# Table of gap between filled and empty levels and maximum atomic spin moment for scandium-doped crystals

Using VASP with PBEsol, we calculated the gap between filled and empty levels and maximum atomic spin moment of 8 scandium-doped crystals. The table summarises these values.

| crystal | crystal structure | defect | gap between filled and empty levels (eV) | max. spin moment of an atom (μB) |
|---|---|---|---|---|
| CuCrO2 | C2/m | Sc-doped, cell of 32 atoms | 1.16 | 2.7 |
| CeZr3O8 | Amm2 | Sc-doped, cell of 24 atoms | 0.00 | 0.2 |
| ZrHfO4 | I-4m2 | Sc-doped, cell of 30 atoms | 0.00 | 0.1 |
| BaH2 | Pnma | Sc-doped, cell of 24 atoms | 0.00 | 0.1 |
| SrO2 | Cmcm | Sc-doped, cell of 48 atoms | 0.52 | 0.5 |
| LiTaO3 | R3c | Sc-doped, cell of 70 atoms | 0.08 | 0.3 |
| Zr3GeO8 | I-42m | Sc-doped, cell of 24 atoms | 0.00 | 0.1 |
| ZrTiO4 | I-4m2 | Sc-doped, −1% biaxial strain in the (001) plane, cell of 30 atoms | 0.03 | 0.2 |

Averaged over the 4 crystals that contain zirconium, the gap between filled and empty levels is 0.01 eV, compared with 0.44 eV for the remaining crystals. There is a general tendency for the gap between filled and empty levels to be larger in crystals whose maximum atomic spin moment is larger.